Calculated minimum direct gap, maximum zone-centre phonon frequency without LO shift and c-axis lattice thermal conductivity at 300 K of crystals that contain phosphorus

The table that follows gathers 7 crystals that contain phosphorus together with their minimum direct gap, maximum zone-centre phonon frequency without LO shift and c-axis lattice thermal conductivity at 300 K. The values are not measured but calculated, with PBEsol as implemented in GPAW.

```
crystal  structure  minimum direct gap (eV)  max. phonon at Γ, no LO shift (cm⁻¹)  c-axis lattice thermal conductivity at 300 K (W/(m K))
CsCdP       P4/nmm                    0.417                                 248.4                                                       1
LiBeP       P4/nmm                    1.520                                 624.9                                                       6
CaMg2P2      P-3m1                    2.350                                 327.7                                                       7
In2BP3       I-4m2                    0.278                                 605.0                                                       8
Al3As2P      I-4m2                    1.711                                 423.9                                                      34
AlBP2          R3m                    1.438                                 706.6                                                      59
AlBPN         P3m1                    1.247                                 855.8                                                     121
```

The highest maximum zone-centre phonon frequency without LO shift in the table belongs to AlBPN and the lowest to CsCdP. By and large, maximum zone-centre phonon frequency without LO shift and c-axis lattice thermal conductivity at 300 K move in the same direction in this table. I note an exception in LiBeP and Al3As2P. Although LiBeP has a higher maximum zone-centre phonon frequency without LO shift (624.9 cm⁻¹) than Al3As2P (423.9 cm⁻¹), its c-axis lattice thermal conductivity at 300 K of 6 W/(m K) is lower than the 34 W/(m K) found for Al3As2P. I have separated the 3 crystals that contain boron from the rest. Their mean maximum zone-centre phonon frequency without LO shift is 722.5 cm⁻¹, against 406.2 cm⁻¹ for the others.